## Calculated elastic constant C33, Poisson's ratio and Young's modulus for crystals of space group R3m that contain phosphorus

We calculated the elastic constant C33, Poisson's ratio and Young's modulus of 11 crystals of space group R3m that contain phosphorus with PET-OMAD-S, using UPET 0.3.1, and collect the values below.

```
crystal	C33 (GPa)	Poisson's ratio	Young's modulus (GPa)
CdSnBiP	59.78	0.36	33.5
GaIn3As3P	112.49	0.30	71.0
Al4SbAs2P	129.95	0.28	85.3
In3BAs2P2	147.87	0.32	73.5
InAuP2	104.09	0.43	33.5
Ga4SbAs2P	128.07	0.26	88.8
Al4AsP3	150.62	0.28	104.3
Al5B2P7	210.13	0.28	125.1
Ga5SbAs2P2	131.68	0.27	91.0
In4SbAs2P	97.16	0.30	61.3
GaSbP6	50.12	0.24	82.1
```

In most pairs of crystals, the one with the higher Young's modulus also has the higher elastic constant C33. Compare Ga4SbAs2P and In3BAs2P2: the Young's modulus is 88.8 GPa for Ga4SbAs2P and 73.5 GPa for In3BAs2P2, while the elastic constant C33 is 128.07 GPa and 147.87 GPa. Against the tendency, the elastic constant C33 of Ga4SbAs2P is lower.

The mean Young's modulus is 104.9 GPa for the 3 crystals that contain aluminium and 66.8 GPa for the remaining ones. Along Al4SbAs2P 85.3 GPa, Ga4SbAs2P 88.8 GPa, In4SbAs2P 61.3 GPa, where a single element moves down its group, the Young's modulus shows no steady trend.